Crystals that contain oxygen and their calculated reflectance at 589 nm, onset of strong absorption and extinction coefficient at 193 nm

Below are the reflectance at 589 nm, onset of strong absorption and extinction coefficient at 193 nm of 18 crystals that contain oxygen. They were calculated with r2SCAN (shifted to the HSE06 gap). The program was VASP. The formula of each crystal gives its mean atomic mass. No calculation is involved in that value.

```
crystal,structure,reflectance at 589 nm (%),mean atomic mass (u),onset of absorption above 10 per μm (eV),extinction coefficient at 193 nm
HfSnPb2O6,P4/mmm,16.62,80.76,4.490,1.3
Ba2TaBiO6,R-3,14.94,76.06,4.236,1.5
BaTa2Bi2O9,I4/mmm,15.75,75.80,4.897,1.4
Ba3PdO4,I4/mmm,13.77,72.80,4.509,1.0
TaInSn2O6,Fm-3m,20.18,62.92,3.399,2.5
Ta2PdO6,P-42_1m,44.39,62.70,1.698,1.4
Ba2HfTiO6,P4/mmm,14.12,59.70,4.383,0.5
GaCd2AgO4,I-4,14.96,58.30,1.449,0.6
ScTaSn2O6,Fm-3m,21.05,55.93,3.320,2.2
Ta2MoO8,Cmm2,16.72,53.26,3.721,1.2
Ca3SnO,Pm-3m,33.48,50.99,0.630,1.7
InGaZnO4,R3m,9.96,44.85,4.602,0.4
LaAlO3,R-3c,11.63,42.78,6.219,0.3
SrCaZr2O6,P4/mmm,11.07,40.61,5.838,0.5
Ca12Si3SnO4,Im-3m,32.54,37.39,0.692,1.5
V2MoO8,Cmm2,19.05,29.62,3.486,1.3
TiO2,Pbca,17.79,26.62,4.407,1.8
CuCNO,P6_3mc,10.10,26.39,4.884,1.0
```

- Among these crystals, the reflectance at 589 nm is highest for Ta2PdO6 (44.39 %). It is lowest for InGaZnO4 (9.96 %).
- Crystals with a higher reflectance at 589 nm mostly have a lower onset of strong absorption.
- Compare V2MoO8 with GaCd2AgO4. The reflectance at 589 nm is higher for V2MoO8 (19.05 % against 14.96 %). The onset of strong absorption is higher for V2MoO8 (3.486 eV against 1.449 eV). This runs against the tendency.
- The reflectance at 589 nm is almost equal for Ba2TaBiO6 (14.94 %) and GaCd2AgO4 (14.96 %). The onset of strong absorption is not. It is 4.236 eV for Ba2TaBiO6 and 1.449 eV for GaCd2AgO4.
- 3 crystals in the table contain calcium. Their mean reflectance at 589 nm is 25.70 %. The mean for the other crystals is 17.40 %.